The table lists the band gap, effective hole mass and effective electron mass of 9 crystals that contain aluminium. All values were calculated with LDA in CP2K. PBEsol was used for the preceding structure relaxation.

| crystal | band gap (eV) | hole mass (mₑ) | electron mass (mₑ) |
|---|---|---|---|
| ScAl2GaN4 (P3m1) | 2.777 | 0.766 | 0.94 |
| ScAl2In3N6 (P3m1) | 0.842 | 0.562 | 0.18 |
| Al3In2As5 (Imm2) | 0.777 | 0.134 | 0.06 |
| Al4GaAs5 (R3m) | 1.154 | 0.189 | 0.09 |
| Al2B2Sb2AsP (R3m) | 0.678 | 0.251 | 0.31 |
| GaAlSb2 (Pmc2_1) | 0.440 | 0.106 | 0.13 |
| Sc2AlInO6 (P-6m2) | 2.415 | 1.260 | 0.57 |
| AlGa2In2N5 (Imm2) | 0.927 | 0.277 | 0.12 |
| Sc2AlBiO6 (R3) | 2.456 | 3.282 | 0.90 |

Of all entries, ScAl2GaN4 shows the largest band gap (2.777 eV). The smallest band gap belongs to GaAlSb2 (0.440 eV). Sorting by effective hole mass roughly sorts by band gap in the same direction. The match is not exact.

ScAl2In3N6 has a larger effective hole mass than Al4GaAs5, at 0.562 mₑ against 0.189 mₑ. Yet its band gap is smaller, at 0.842 eV against 1.154 eV. Split the table into the 4 crystals that contain scandium and the rest. The mean band gap is 2.123 eV for the first group and 0.795 eV for the second.